## Sheets that contain tellurium: mean nearest-neighbour distance, effective electron mass and band gap from calculation

Using VASP 6.6.1, the mean nearest-neighbour distance, effective electron mass and band gap of the 16 sheets that contain tellurium collected in this table were computed with r2SCAN.

```
crystal         mean nearest-neighbour distance (Å)  electron mass (mₑ)  band gap (eV)
Ga8TeSe3S4                                    2.414               0.344           2.42
Ge2Bi2Te5                                     3.021               0.113           1.04
W2MoTe3Se2S                                   2.553               0.439           1.34
Al3In3Te2Se4                                  2.534               0.267           1.96
Pb2TeS                                        2.800               0.222           1.37
CuMoTeO6                                      1.849               2.594           0.67
PdPtTeSe2S                                    2.377               1.002           1.53
Pb8TeSe3S4                                    2.748               0.194           1.74
W2TeS3                                        2.458               0.396           1.62
WMo3Te2Se6                                    2.564               0.501           1.39
Pd2Pt2Te3Se4S                                 2.434               0.847           1.53
PdPtTe2Se2                                    2.500               0.735           1.47
AlGa2In3Te2Se4                                2.547               0.206           1.79
In2Si2Te5S                                    2.470               0.373           1.10
Pb8Te3SeS4                                    2.784               0.256           1.52
Hf4Te3SeS4                                    2.635               0.681           0.45
```

Of all entries, Ge2Bi2Te5 has the smallest effective electron mass at 0.113 mₑ, whereas CuMoTeO6 reaches 2.594 mₑ, the largest effective electron mass listed. Moving to entries with a larger effective electron mass, one usually finds that the mean nearest-neighbour distance is smaller. An exception is Hf4Te3SeS4: its effective electron mass (0.681 mₑ) is larger than that of Ga8TeSe3S4 (0.344 mₑ), yet its mean nearest-neighbour distance, 2.635 Å, is larger than that of Ga8TeSe3S4 (2.414 Å). Averaged over the 3 entries that contain molybdenum, the effective electron mass is 1.178 mₑ, whereas the remaining crystals average 0.434 mₑ.